The table below lists 15 point defects in crystals that contain fluorine with their change in volume per atom and distance to the site's neighbours. All values were calculated with MACE-MPA-0 in MACE 0.3.16.

<table>
<tr><th>crystal</th><th>crystal structure</th><th>defect</th><th>change in volume (%)</th><th>mean distance to neighbours (Å)</th></tr>
<tr><td>CaF2</td><td>fluorite</td><td>Zn-doped, cell of 24 atoms</td><td>-1.1</td><td>2.34</td></tr>
<tr><td>MgCdF4</td><td>Cmmm</td><td>6.25% O, +1.5% biaxial strain in the (010) plane</td><td>-0.6</td><td>2.22</td></tr>
<tr><td>CsCdF3</td><td>cubic perovskite</td><td>Hg-doped, cell of 35 atoms</td><td>1.0</td><td>2.34</td></tr>
<tr><td>CaMgF4</td><td>P4/mmm</td><td>Ag-doped, cell of 24 atoms</td><td>-0.3</td><td>2.38</td></tr>
<tr><td>NaYF4</td><td>R-3m</td><td>Ti-doped, cell of 24 atoms</td><td>-4.4</td><td>2.17</td></tr>
<tr><td>SrCa3F8</td><td>Pm-3m</td><td>6.25% O</td><td>0.3</td><td>2.68</td></tr>
<tr><td>BeF2</td><td>P3_121</td><td>B-doped, cell of 27 atoms</td><td>-0.2</td><td>1.43</td></tr>
<tr><td>NiF2</td><td>P4_2/mnm</td><td>Fe-doped, cell of 24 atoms</td><td>1.5</td><td>2.07</td></tr>
<tr><td>LuYSe2F2</td><td>R-3m</td><td>Ca-doped, cell of 24 atoms</td><td>1.3</td><td>2.91</td></tr>
<tr><td>NaSb3F10</td><td>P6_3</td><td>As-doped, cell of 28 atoms</td><td>0.7</td><td>1.80</td></tr>
<tr><td>AlF3</td><td>ReO3 type</td><td>11.1% Zn</td><td>4.7</td><td>2.00</td></tr>
<tr><td>NaHF2</td><td>R-3m</td><td>Li-doped, cell of 32 atoms</td><td>-3.7</td><td>2.17</td></tr>
<tr><td>GaF3</td><td>R-3c</td><td>Cd-doped, cell of 32 atoms</td><td>4.5</td><td>2.19</td></tr>
<tr><td>CaClF</td><td>P4/nmm</td><td>Sr-doped, cell of 24 atoms</td><td>2.5</td><td>2.50</td></tr>
<tr><td>MgF2</td><td>rutile</td><td>12.5% O</td><td>2.3</td><td>2.08</td></tr>
</table>

The change in volume per atom is largest for AlF3 with 11.1% Zn (4.7 %) and smallest for Ti-doped NaYF4 (-4.4 %). For these crystals, the change in volume per atom and the distance to the site's neighbours appear to be unrelated.